This table brings together 12 crystals of two elements and their Poisson's ratio and elastic constant C12. The numbers come from vdW-DF-cx calculations run in SIESTA 5.4.2. The mean atomic mass is fixed by the formula, so it is not a calculated result like the rest.

```
crystal,structure,Poisson's ratio,mean atomic mass (u),C12 (GPa)
TiO2,rutile,0.30,26.62,215.70
CaS,rock salt,0.22,36.07,20.85
MgSe,rock salt,0.21,51.64,29.64
NbN,rock salt,0.31,53.46,134.93
SnS2,R-3m,0.23,60.94,29.29
Sb2S3,R-3m,0.22,67.94,27.28
Mg2Pb,antifluorite,0.24,85.27,27.18
SnSe2,R-3m,0.27,92.22,25.90
MgI2,CdI2 type,0.24,92.70,13.75
Sb2Se3,R-3m,0.22,96.09,22.31
Sb2Te3,R-3m,0.25,125.26,23.00
PbTe,rock salt,0.24,167.40,4.64
```

Looking down the elastic constant C12 column, the largest value belongs to TiO2 (215.70 GPa) and the smallest to PbTe (4.64 GPa). A higher mean atomic mass mostly goes with a lower elastic constant C12 in this table, although the trend is not strict. Not every crystal fits, though. Sb2S3 has a higher mean atomic mass than CaS (67.94 u against 36.07 u), yet a higher elastic constant C12 (27.28 GPa against 20.85 GPa). Comparing Sb2Te3 with MgI2 gives a further exception. Although Sb2Te3 has the higher mean atomic mass of the two (125.26 u versus 92.70 u), its elastic constant C12 is higher: 23.00 GPa for Sb2Te3 and 13.75 GPa for MgI2. The series Sb2S3 27.28 GPa, Sb2Se3 22.31 GPa, Sb2Te3 23.00 GPa changes only one element, each time to the next one down the group, but the elastic constant C12 goes up at some steps and down at others.